This table gives the distance to the site's neighbours, density of states near the Fermi level and change in volume per atom of 12 point defects in crystals that contain carbon. The figures were calculated, using r2SCAN within VASP 6.6.1.

```
crystal     crystal structure                      defect  mean distance to neighbours (Å)  DOS within 0.4 eV of the Fermi level (states/eV per atom)  change in volume (%)
Si4GeSn2C5                 Cm                     12.5% B                            1.776                                                       0.05                 -3.04
Hf2Al4C5                 R-3m                       20% N                            2.305                                                       0.10                 -1.69
Zr2CN                  P4/mmm                    16.7% Hf                            2.317                                                       0.24                 -0.86
ZrHfC2                 P4/mmm                     6.25% O                            2.379                                                       0.15                 -0.42
TiNbCN                    R3m  Mo-doped, cell of 28 atoms                            2.196                                                       0.34                  0.43
Ta4CN2                 I4/mmm                       25% O                            2.273                                                       0.36                  0.45
TiC                 rock salt  Ta-doped, cell of 32 atoms                            2.183                                                       0.15                  0.68
TiTaC2                 P4/mmm  Hf-doped, cell of 32 atoms                            2.252                                                       0.28                  1.20
TaNbCN                   P3m1                       25% F                            2.340                                                       0.38                  1.70
Mo2C                     Pbcn  Si-doped, cell of 24 atoms                            2.336                                                       0.58                  4.10
HfTi3C3N                  R3m                    16.7% Pb                            2.646                                                       0.22                  8.55
ZrV2CN2                  P3m1                       25% S                            2.602                                                       0.64                  9.23
```

There is a tendency, rather than a strict rule, for a larger change in volume per atom to accompany a higher density of states near the Fermi level. Compare HfTi3C3N with 16.7% Pb with Ta4CN2 with 25% O. The change in volume per atom is 8.55 % for HfTi3C3N with 16.7% Pb and 0.45 % for Ta4CN2 with 25% O, so HfTi3C3N with 16.7% Pb has the larger change in volume per atom, but its density of states near the Fermi level is lower: 0.22 states/eV per atom against 0.36 states/eV per atom.